**A table of crystals of two elements and their formation energy and Drude plasma energy**

The table lists 14 crystals of two elements. For each one it gives the formation energy and Drude plasma energy. All values were calculated with PBEsol in VASP.

| crystal | structure | formation energy (eV/atom) | Drude plasma energy (eV) |
|---|---|---|---|
| LiCu3 | Cu3Au type | −0.0124 | 7.67 |
| W3Mo | Fm-3m | −0.0050 | 7.55 |
| InAu5 | R32 | −0.0952 | 7.51 |
| NbV | P4/nmm | 0.0486 | 7.31 |
| AlMo | Cmmm | −0.1245 | 7.03 |
| TiRu3 | I4/mmm | −0.1509 | 6.16 |
| VPt2 | Immm | −0.5753 | 5.72 |
| W2N | I4_1/amd | −0.2244 | 5.63 |
| Al3Co | Cu3Au type | −0.2201 | 5.49 |
| V5Ir | Cmmm | −0.3176 | 5.31 |
| Pt3W | I4/mmm | −0.2744 | 5.09 |
| AlRu5 | P-62m | −0.0369 | 4.33 |
| LaH2 | fluorite | −0.6774 | 3.95 |
| HfGe | Cmcm | −0.7141 | 3.74 |

At the top for Drude plasma energy stands LiCu3, with 7.67 eV. At the bottom stands HfGe, with 3.74 eV. In most cases, the crystal with the higher Drude plasma energy also has the higher formation energy. VPt2 and AlRu5 go against the trend. The Drude plasma energy is 5.72 eV for VPt2 and 4.33 eV for AlRu5. But the formation energy is −0.5753 eV/atom for VPt2 and −0.0369 eV/atom for AlRu5, so it is lower for VPt2. Similar Drude plasma energy does not mean similar formation energy. VPt2 and W2N show this, with a Drude plasma energy of 5.72 eV and 5.63 eV but a formation energy of −0.5753 eV/atom and −0.2244 eV/atom.